### Table of surface energy, ionisation energy and mean nearest-neighbour distance for films with (100) faces that contain sulfur

Calculations with PBEsol, performed in VASP 6.6.1, yield the surface energy, ionisation energy and mean nearest-neighbour distance of the 10 films with (100) faces that contain sulfur listed below.

```
crystal          crystal structure    film  surface energy (J/m²)  ionisation energy (eV)  mean nearest-neighbour distance (Å)
AlGaS3(100)                   C2/m  15.1 Å                   0.15                   6.308                               2.2873
MgZn3S4(100)                Pmn2_1   7.7 Å                   0.48                   6.210                               2.2825
MgZn2S3(100)                 I-4m2   5.8 Å                   0.59                   5.966                               2.3029
Zn5Se4S(100)                 I-4m2   7.9 Å                   0.42                   5.718                               2.3607
Cd5TeSe2S2(100)               Imm2   6.4 Å                   0.36                   5.654                               2.5460
CsCSN(100)                    Pnma   7.9 Å                   0.11                   5.467                               1.7844
Zn3TeSeS(100)                 Imm2   4.0 Å                   0.32                   5.213                               2.3386
Hg5Te4S(100)                  Imm2   4.5 Å                   0.14                   5.110                               2.6448
KCuS2(100)                    Cmcm   5.4 Å                   0.19                   4.503                               2.3878
RbAuS(100)                    Cmcm  16.5 Å                   0.19                   4.219                               2.6374
```

Crystals with a higher ionisation energy tend to have a smaller mean nearest-neighbour distance. Of MgZn2S3(100) and CsCSN(100), it is MgZn2S3(100) that has the higher ionisation energy (5.966 eV, against 5.467 eV for CsCSN(100)). Its mean nearest-neighbour distance, however, is larger: 2.3029 Å against 1.7844 Å. The highest ionisation energy in the table belongs to AlGaS3(100), with 6.308 eV, and the lowest to RbAuS(100), with 4.219 eV.